Calculated values of the density and minimum direct gap follow for 9 crystals that contain mercury. The method is r2SCAN, and the program is GPAW 26.7.0.

| crystal | structure | density (g/cm³) | minimum direct gap (eV) |
|---|---|---|---|
| CaCdHg6S8 | P-42m | 6.25 | 0.61 |
| Zn2Hg3Te4Se | Imm2 | 7.00 | 0.25 |
| ZnCd2HgSe4 | Pm | 6.12 | 0.68 |
| Zn3HgTe4 | P3m1 | 6.26 | 0.89 |
| Ga2HgTe4 | I-4 | 6.19 | 1.17 |
| HgCdTe2 | Pmc2_1 | 6.68 | 0.41 |
| K4HgP2 | R-3m | 2.80 | 1.37 |
| Cd2Hg2SeS3 | P3m1 | 6.24 | 0.43 |
| ZnHgTeSe | P3m1 | 6.79 | 0.24 |

The minimum direct gap tends to fall as the density rises. Zn3HgTe4 and Cd2Hg2SeS3 run against this tendency. Zn3HgTe4 has the higher density, 6.26 g/cm³ against 6.24 g/cm³, but its minimum direct gap, 0.89 eV, is larger than the 0.43 eV of Cd2Hg2SeS3. The 5 crystals that contain tellurium have a mean density of 6.58 g/cm³. The others have a mean of 5.35 g/cm³. In the table, Zn2Hg3Te4Se has the highest density, at 7.00 g/cm³, and K4HgP2 has the lowest density, at 2.80 g/cm³. With density values of 6.19 g/cm³ and 6.24 g/cm³, Ga2HgTe4 and Cd2Hg2SeS3 are nearly alike in this respect, yet their minimum direct gap is 1.17 eV and 0.43 eV, respectively.